The table below lists the maximum atomic spin moment, maximum gap near the Fermi level and defect formation energy of 6 point defects in crystals that contain tin, calculated with r2SCAN+D3(BJ)-ATM in the unnamed plane-wave code.

| crystal | crystal structure | defect | max. spin moment of an atom (μB) | max. gap near the Fermi level (eV) | defect formation energy (eV) |
|---|---|---|---|---|---|
| GeSnO4 | Cmmm | Sn vacancy, cell of 23 atoms | 0.7 | 1.019 | 12.070 |
| SnSiO4 | C222_1 | Sn vacancy, cell of 23 atoms | 0.7 | 1.522 | 11.319 |
| SiGeSn2O8 | P2 | Sn vacancy (site 1 of 2), cell of 47 atoms | 0.7 | 2.085 | 12.091 |
| Al2Ga2SnO8 | C2/m | Al vacancy, cell of 38 atoms | 0.6 | 2.625 | 13.242 |
| Si2Ge3SnN8 | Pm | N interstitial, cell of 29 atoms | 0.3 | 1.391 | 4.369 |
| SiGe4SnN8 | I-4 | N vacancy (next to 2 Ge and 1 Si), cell of 27 atoms | 0.1 | 0.893 | 3.552 |

With 13.242 eV, the defect formation energy of the Al vacancy in Al2Ga2SnO8 is the highest in this table. The defect formation energy of the N vacancy in SiGe4SnN8, 3.552 eV, is the lowest. As a tendency, a crystal with a larger maximum gap near the Fermi level also has a higher defect formation energy. The Sn vacancy in SnSiO4 and the Sn vacancy in GeSnO4 go against this tendency. The maximum gap near the Fermi level is 1.522 eV for the Sn vacancy in SnSiO4 and 1.019 eV for the Sn vacancy in GeSnO4, so it is larger for the Sn vacancy in SnSiO4, but the defect formation energy of the Sn vacancy in SnSiO4 is lower: 11.319 eV compared with 12.070 eV.

We treat the defects as neutral and take the pure elements as the source and sink for the exchanged atoms.